Here are density of states near the Fermi level and mean nearest-neighbour distance for 13 films that contain indium. All values come from PBE calculations run in VASP.

\begin{tabular}{lrrrr}
\hline
crystal & crystal structure & film & DOS within 0.2 eV of the Fermi level (states/eV per atom) & mean nearest-neighbour distance (Å) \\
\hline
InNiCu(11-20) & P3m1 & 4.2 Å & 0.595 & 2.574 \\
InSb(010) & Pmmn & 12.2 Å & 0.570 & 2.977 \\
Al3In2Co5Cu5(100) & – & 7 Å, In at the surface & 0.897 & 2.497 \\
Li5Al9In6(100) & – & 10 Å, In at the surface & 0.367 & 2.821 \\
InNi2(001) & – & 7 Å, Ni at the surface & 1.035 & 2.445 \\
MnAlInCu(110) & P4mm & 6.3 Å & 0.626 & 2.625 \\
In3Pb2Te5(110) & – & 11 Å, Pb at the surface & 0.377 & 3.076 \\
InBi(100) & – & 7 Å, Bi at the surface & 0.603 & 3.254 \\
NaIn(001) & Fd-3m & 3.7 Å & 0.482 & 3.146 \\
InP(10-10) & NiAs type & 6.7 Å & 0.463 & 2.742 \\
Li2InTlO2(110) & – & 9 Å, Tl at the surface & 0.215 & 2.125 \\
In2CO(11-20) & P3m1 & 5.6 Å & 0.354 & 2.160 \\
InPb(11-20) & R-3m & 14.0 Å & 0.539 & 3.320 \\
\hline
\end{tabular}

In this table, density of states near the Fermi level and mean nearest-neighbour distance don't show any clear relation.